Calculated distance to the site's neighbours and change in volume per atom for point defects in crystals that contain silver

Here we compare distance to the site's neighbours and change in volume per atom for 18 point defects in crystals that contain silver. The values come from calculations with PET-MAD-S 1.6, run in UPET.

| crystal | crystal structure | defect | mean distance to neighbours (Å) | change in volume (%) |
|---|---|---|---|---|
| Li3Ag3BrCl5 | P3m1 | Au-doped, cell of 36 atoms | 2.8252 | 0.0 |
| Ag3Sb | Pmmn | 25% Si, +1% biaxial strain in the (010) plane | 2.9422 | -1.6 |
| Ag3Au3Sn2 | P-6m2 | In-doped, cell of 24 atoms | 2.9790 | -0.7 |
| Mg4Ag3Au | Im-3m | Cd-doped, cell of 32 atoms | 2.8935 | 0.4 |
| BaAgAs | P6_3/mmc | Zn-doped, cell of 24 atoms | 2.5502 | -0.2 |
| NaLiAg2Cl4 | Pmm2 | Ca-doped, cell of 32 atoms | 2.7506 | 2.3 |
| Ag2IBrO8 | I-4 | 25% Cd | 2.5021 | -1.3 |
| In3Ag2Au3Pd4 | Imm2 | 16.7% Hg | 2.9233 | 0.2 |
| Al5Ag | C2/m | In-doped, cell of 36 atoms | 2.9153 | 1.5 |
| Ti2Al5Ag | P2 | 25% W | 2.8071 | -1.1 |
| Al2CuAgTe4 | I-42m | Ge-doped, cell of 32 atoms | 2.7545 | 0.8 |
| In4CuAg | I422 | Li-doped, cell of 24 atoms | 2.9288 | 1.3 |
| Ag3Hg | Cu3Au type | Al-doped, cell of 32 atoms | 2.8920 | -1.0 |
| Ag3O4 | P2_1/c | 8.33% Au | 2.0041 | 0.9 |
| AlAgSeS | Cc | 12.5% Si | 2.2378 | -0.7 |
| Zn8Ag5 | I-43m | Mg-doped, cell of 26 atoms | 2.8755 | 0.9 |
| LiTi2Ag | P4mm | 12.5% Hf | 2.9880 | 1.6 |
| Ag3Sn | Pmmn | 25% Sb | 3.0200 | 0.9 |

At the top of the range is Ag3Sn with 25% Sb, with the largest distance to the site's neighbours: 3.0200 Å. At the bottom is Ag3O4 with 8.33% Au, with 2.0041 Å. No clear link between distance to the site's neighbours and change in volume per atom appears here. Ag3Sb with 25% Si and Li-doped In4CuAg have nearly the same distance to the site's neighbours, 2.9422 Å and 2.9288 Å. Their change in volume per atom differs clearly: -1.6 % against 1.3 %.